Volume per atom and density for a set of crystals of two elements

The volume per atom and density given here for 13 crystals of two elements came from RPBE calculations run in SIESTA 5.4.2. Mean atomic masses were taken from the formulas, not from the calculations.

```
crystal	structure	volume per atom (Å³)	mean atomic mass (u)	density (g/cm³)
SrAl2	cubic Laves	24.0	47	3.3
Co3S4	Fd-3m	14.9	44	4.9
CoAg	WC type	15.3	83	9.0
SnBi	Cmce	31.9	164	8.5
NiO	R-3m	9.5	37	6.5
NbCu	CsCl type	15.6	78	8.3
Si2Pb	P3m1	28.1	88	5.2
PtS	P4_2/m	17.9	114	10.5
LaAl4	I4/mmm	21.6	49	3.8
NaC8	Fddd	11.5	13	1.9
MoO3	ReO3 type	14.1	36	4.2
InAs	zinc blende	31.2	95	5.1
TiO2	P4_2/mnm	10.9	27	4.1
```

At the two ends of the range of density stood PtS with 10.5 g/cm³ and NaC8 with 1.9 g/cm³. In most pairs of crystals, the one with the higher density also had the higher mean atomic mass. NiO and LaAl4 did not fit this. The density of NiO was higher (6.5 g/cm³ against 3.8 g/cm³), but its mean atomic mass, 37 u, was lower than the 49 u of LaAl4. Although the atoms of LaAl4 are heavier than those of NiO, LaAl4 has the lower density. This is because its volume per atom, 21.6 Å³, exceeds that of NiO, 9.5 Å³, by enough to outweigh the greater mass.